The table lists the bulk modulus, Young's modulus, transverse speed of sound and volume per atom of 16 crystals that contain aluminium, calculated with PBEsol in VASP.

| crystal | bulk modulus (GPa) | Young's modulus (GPa) | transverse speed of sound (km/s) | volume per atom (Å³) |
|---|---|---|---|---|
| Al3GaSb4 (I-42m) | 53 | 74.29 | 2.5 | 29.16 |
| Li2Al3AgTe6 (P31m) | 44 | 39.39 | 1.7 | 26.11 |
| AlInSe2 (C2/c) | 22 | 33.32 | 1.6 | 25.15 |
| BaAl2 (cubic Laves) | 47 | 81.51 | 2.8 | 24.64 |
| AlGaSbP (Pmm2) | 66 | 93.82 | 3.0 | 24.34 |
| AlIn3P4 (Pmm2) | 71 | 90.57 | 2.9 | 24.01 |
| Al3AsP2 (P-4m2) | 82 | 111.10 | 3.9 | 21.25 |
| Al2Ga2P3Cl3 (C2) | 62 | 77.03 | 3.0 | 19.89 |
| AlCuRu (half-Heusler) | 160 | 43.59 | 1.4 | 14.71 |
| AlPd3 (Cu3Au type) | 192 | 171.83 | 2.5 | 14.25 |
| Sc2AlNi3 (P-3m1) | 133 | 141.75 | 3.0 | 14.03 |
| AlCuRh2 (Pmm2) | 213 | 236.69 | 3.1 | 13.10 |
| AlRu2Si (P4/mmm) | 256 | 348.13 | 4.0 | 12.60 |
| Al2CoOs (P4/mmm) | 222 | 306.93 | 3.5 | 12.54 |
| LaLuAl2O6 (Fm-3m) | 214 | 352.03 | 4.4 | 10.27 |
| Al2InB3N6 (P31m) | 227 | 253.24 | 4.7 | 8.89 |

The bulk modulus ranges from 22 GPa for AlInSe2 to 256 GPa for AlRu2Si. In most pairs of crystals, the one with the larger volume per atom has the lower bulk modulus. Al3GaSb4 goes against this: its volume per atom is larger than that of AlInSe2 (29.16 Å³ against 25.15 Å³), yet its bulk modulus is higher (53 GPa against 22 GPa). AlIn3P4 and Al2Ga2P3Cl3 likewise run against the trend, since the volume per atom of AlIn3P4 is larger, 24.01 Å³ compared with 19.89 Å³, while its bulk modulus is higher, 71 GPa compared with 62 GPa.